Sheets that contain sulfur: electron affinity and band gap

The table lists electron affinity and band gap for 9 sheets that contain sulfur. All values are calculated with LDA in ABINIT. Before these calculations, all structures were relaxed with PBE+D3(BJ).

| crystal | form | electron affinity (eV) | band gap (eV) |
|---|---|---|---|
| GeS2 | 3 layers | 4.810 | 0.962 |
| PtSnS4 | 3 layers | 5.173 | 0.972 |
| WS2 | 3 layers | 4.299 | 1.070 |
| WSeS | 2 layers | 4.533 | 1.313 |
| SnS2 | single layer | 5.540 | 1.382 |
| MoS2 | turned 180°, S over S | 4.416 | 1.491 |
| WMo2S6 | single layer | 4.372 | 1.715 |
| WMoS4 | single layer | 4.266 | 1.783 |
| GaS | single layer | 4.127 | 2.316 |

Band gap is largest for GaS (2.316 eV) and smallest for GeS2 (0.962 eV). Electron affinity tends to fall as band gap rises in this table. For SnS2 the band gap is larger than for GeS2 (1.382 eV, 0.962 eV), but the electron affinity is larger (5.540 eV, 4.810 eV). The tendency also fails for MoS2 and WS2: with a larger band gap than WS2 (1.491 eV against 1.070 eV), MoS2 still has a larger electron affinity (4.416 eV against 4.299 eV).